Below are 14 crystals of three elements with their effective electron mass and minimum direct gap. All values are calculated: rSCAN, run in GPAW 26.7.0. The structures were relaxed beforehand with r2SCAN.

```
crystal   structure  electron mass (mₑ)  minimum direct gap (eV)
Sr3WO6          R-3                1.38                     3.64
Ag3AsO3         R3c                1.01                     2.35
Ba3WO6          R-3                0.99                     3.39
Cs3AuSe    P6_3/mmc                0.59                     2.09
YAl5N6        P-3m1                0.57                     1.57
K2CdCl4      I4/mmm                0.51                     4.19
TaSbO5       Pmc2_1                0.49                     2.80
HfPbO3         P4mm                0.32                     3.03
SnPbO3         P4mm                0.28                     2.93
YGa5N6        P-3m1                0.27                     1.30
YIn5N6        P-3m1                0.12                     0.83
KSnAs        P6_3mc                0.11                     0.66
KSnSb        P6_3mc                0.10                     0.53
In5As3P2       Imm2                0.03                     0.35
```

- A larger effective electron mass tends to go with a larger minimum direct gap, though not in every case.
- Ag3AsO3 and K2CdCl4 go against this. Ag3AsO3 has the larger effective electron mass (1.01 mₑ against 0.51 mₑ), yet its minimum direct gap is smaller: 2.35 eV against 4.19 eV.
- The tendency fails likewise for Cs3AuSe and HfPbO3. Of the two, Cs3AuSe has the larger effective electron mass (0.59 mₑ versus 0.32 mₑ), but its minimum direct gap is smaller, at 2.09 eV versus 3.03 eV.
- The effective electron mass is largest for Sr3WO6, with 1.38 mₑ, and smallest for In5As3P2, with 0.03 mₑ.
- In the series YAl5N6 0.57 mₑ, YGa5N6 0.27 mₑ, YIn5N6 0.12 mₑ, one element steps down its group, and the effective electron mass falls at each step.
- Mean effective electron mass: 0.74 mₑ for the 6 crystals that contain oxygen, 0.29 mₑ for the rest.